## Minimum direct gaps in a set of crystals that contain hafnium

This table holds calculated minimum direct gaps for 8 crystals that contain hafnium. The method was HSE06@PBE, run in GPAW. Before these calculations, each crystal structure had been relaxed with PBEsol. Bear in mind that the mean atomic mass is not a computed value. The formula fixes it.

| crystal | minimum direct gap (eV) | mean atomic mass (u) |
|---|---|---|
| HfSi3O8 (P3) | 6.77 | 32.56 |
| HfSiO4 (P2) | 6.48 | 45.10 |
| Y2HfSiO7 (Cm) | 6.46 | 45.13 |
| ZrHf3O8 (C222) | 6.24 | 62.89 |
| Sr2ZrHfO6 (C2/m) | 5.79 | 54.09 |
| Cs2HfCl6 (Fm-3m) | 5.74 | 73.00 |
| NaHf2BiO6 (I-42m) | 3.67 | 68.49 |
| HfSi2PbO8 (I-4m2) | 3.03 | 47.49 |

On the whole, a crystal with a higher mean atomic mass has a smaller minimum direct gap. This is a tendency, not a law. ZrHf3O8 and HfSi2PbO8 break the pattern. With 62.89 u against 47.49 u, ZrHf3O8 has the higher mean atomic mass. Its minimum direct gap of 6.24 eV is larger than the 3.03 eV of HfSi2PbO8.